In this experiment 11 crystals that contain silicon were calculated with GFN1-xTB in tblite, and their effective electron mass and minimum direct gap are set out below. Before these calculations, all structures were relaxed with PBEsol.

\begin{tabular}{lrrr}
\hline
crystal & structure & electron mass (mₑ) & minimum direct gap (eV) \\
\hline
Si7Ge & R3m & 0.307 & 0.986 \\
TiSi3C4 & P3m1 & 1.144 & 0.789 \\
ZrSi4C5 & P3m1 & 3.798 & 1.222 \\
ZrSi3C4 & P3m1 & 1.460 & 0.967 \\
HfSi6C7 & R3m & 3.556 & 1.596 \\
Si4PbC5 & P3m1 & 0.976 & 2.855 \\
Si4GeC5 & P3m1 & 0.827 & 3.235 \\
Si9Ge & R3m & 0.329 & 1.074 \\
Si4SnC5 & P3m1 & 0.775 & 2.606 \\
Si13Ge & R3m & 0.346 & 1.058 \\
Si5GeN8 & Pm & 0.697 & 5.149 \\
\hline
\end{tabular}

Between minimum direct gap and effective electron mass the table reveals no consistent trend. Substituting one element down its group changes the minimum direct gap irregularly: Si4GeC5 3.235 eV, Si4SnC5 2.606 eV, Si4PbC5 2.855 eV. No crystal in the table exceeds Si5GeN8 in minimum direct gap (5.149 eV), and none falls below TiSi3C4 (0.789 eV).